This table gives the density of states near the Fermi level and work function of 18 films with (001) faces, as obtained from r2SCAN calculations carried out in VASP. The geometries entering these calculations come from a prior relaxation with PBEsol.

| crystal | crystal structure | film | DOS within 0.2 eV of the Fermi level (states/eV per atom) | work function (eV) |
|---|---|---|---|---|
| YB12(001) | Fm-3m | 11.2 Å | 0.16 | 5.386 |
| Ti2CrN3(001) | Immm | 8.8 Å | 0.33 | 3.247 |
| W3Mo2Si10(001) | C2/m | 14.8 Å | 0.35 | 5.095 |
| NiSi(001) | – | 11 Å, Ni at the surface | 0.36 | 4.461 |
| VO2(001) | P4_2/mnm | 5.6 Å | 0.38 | 5.124 |
| PdSn4(001) | Ccce | 12.8 Å | 0.43 | 4.383 |
| Ti2VC3(001) | Immm | 4.5 Å | 0.52 | 3.747 |
| Ti4VCN4(001) | Immm | 7.4 Å | 0.55 | 3.191 |
| AlMoB(001) | Cmcm | 4.6 Å | 0.62 | 4.373 |
| TiCu2(001) | – | 9 Å, Cu at the surface | 0.62 | 4.650 |
| WMo(001) | – | 10 Å, W at the surface | 0.62 | 4.248 |
| FeNi(001) | – | 8 Å, Fe at the surface | 0.66 | 4.114 |
| Fe(001) | fcc | 3.4 Å | 0.76 | 4.883 |
| AlCo(001) | P2_13 | 13.6 Å | 0.88 | 4.550 |
| VNi2(001) | Immm | 18.8 Å | 1.00 | 4.954 |
| Ni5Pd(001) | P2/m | 18.3 Å | 1.20 | 4.810 |
| Ti(001) | fcc | 16.2 Å | 1.80 | 4.090 |
| CsO2(001) | I4/mmm | 14.3 Å | 2.21 | 4.338 |

Knowing the work function of a crystal in this set tells one little about its density of states near the Fermi level. Although the work function of PdSn4(001) (4.383 eV) is close to that of CsO2(001) (4.338 eV), the two differ clearly in density of states near the Fermi level, with 0.43 states/eV per atom and 2.21 states/eV per atom.